# Computed values of lattice parameter a and minimum optical phonon frequency for crystals of space group P-3m1 that contain nitrogen

This entry records calculated lattice parameter a and minimum optical phonon frequency for 14 crystals of space group P-3m1 that contain nitrogen. All values were obtained with PBE as implemented in SIESTA 5.4.2.

| crystal | a (Å) | min. optical phonon at Γ (cm⁻¹) |
|---|---|---|
| Mg2PbN2 | 3.6543 | 75 |
| Mg2ZnN2 | 3.5010 | 98 |
| Mg2CdN2 | 3.5682 | 100 |
| AlIn2N3 | 3.1954 | 108 |
| SrMg2N2 | 3.6616 | 138 |
| CaZn2N2 | 3.4749 | 146 |
| Zr2SN2 | 3.6344 | 153 |
| CaMg2N2 | 3.5754 | 176 |
| Sc2AlN3 | 3.1081 | 177 |
| Zr2CN | 3.2416 | 178 |
| Li2HfN2 | 3.2680 | 187 |
| Li2ZrN2 | 3.2974 | 191 |
| TiMoN2 | 2.8712 | 222 |
| Ti2CN | 2.9971 | 235 |

A larger lattice parameter a generally goes together with a lower minimum optical phonon frequency in this table. CaMg2N2 and AlIn2N3 run against this tendency. CaMg2N2 has the larger lattice parameter a of the two (3.5754 Å against 3.1954 Å), yet its minimum optical phonon frequency is higher (176 cm⁻¹ against 108 cm⁻¹). SrMg2N2 shows the largest lattice parameter a, 3.6616 Å, whereas TiMoN2 shows the smallest, 2.8712 Å.